**Calculated band gap, lattice parameter a and density of crystals with the fluorite structure**

This table gives the band gap, lattice parameter a and density of 12 crystals with the fluorite structure. The values come from MS2 calculations run in VASP. The mean atomic mass was taken from the formula, not from the calculations.

| crystal | band gap (eV) | a (Å) | mean atomic mass (u) | density (g/cm³) |
|---|---|---|---|---|
| ScH2 | 0.00 | 4.763 | 15.66 | 2.887 |
| SrH2 | 1.32 | 5.859 | 29.88 | 2.960 |
| SrCl2 | 5.99 | 6.998 | 52.84 | 3.072 |
| YH2 | 0.00 | 5.187 | 30.31 | 4.329 |
| TiO2 | 1.62 | 4.805 | 26.62 | 4.781 |
| CdF2 | 3.29 | 5.408 | 50.14 | 6.316 |
| GeSn2 | 0.00 | 6.841 | 103.35 | 6.431 |
| CeO2 | 2.12 | 5.414 | 57.37 | 7.203 |
| SnO2 | 0.53 | 5.061 | 50.24 | 7.721 |
| AuSn2 | 0.00 | 6.653 | 144.80 | 9.798 |
| PtSn2 | 0.00 | 6.428 | 144.17 | 10.817 |
| IrSn2 | 0.00 | 6.327 | 143.21 | 11.267 |

The highest density in the table belongs to IrSn2, at 11.267 g/cm³. The lowest belongs to ScH2, at 2.887 g/cm³. As a rule, a higher density comes with a higher mean atomic mass. The trend is clear but not strict. TiO2 and SrCl2 form an exception. The density of TiO2 is 4.781 g/cm³, against 3.072 g/cm³ for SrCl2. The mean atomic mass of TiO2 is 26.62 u, which is lower than the 52.84 u of SrCl2. Density is mean atomic mass over volume per atom. SrCl2 has heavier atoms than TiO2. Its volume per atom is larger, at 28.56 Å³ against 9.25 Å³. This outweighs the mass, so SrCl2 is less dense. The density is almost equal for CdF2 (6.316 g/cm³) and GeSn2 (6.431 g/cm³). The mean atomic mass is 50.14 u for CdF2 and 103.35 u for GeSn2. Split the table by whether the crystals contain tin. The 5 that do have a mean density of 9.207 g/cm³. The others average 4.507 g/cm³.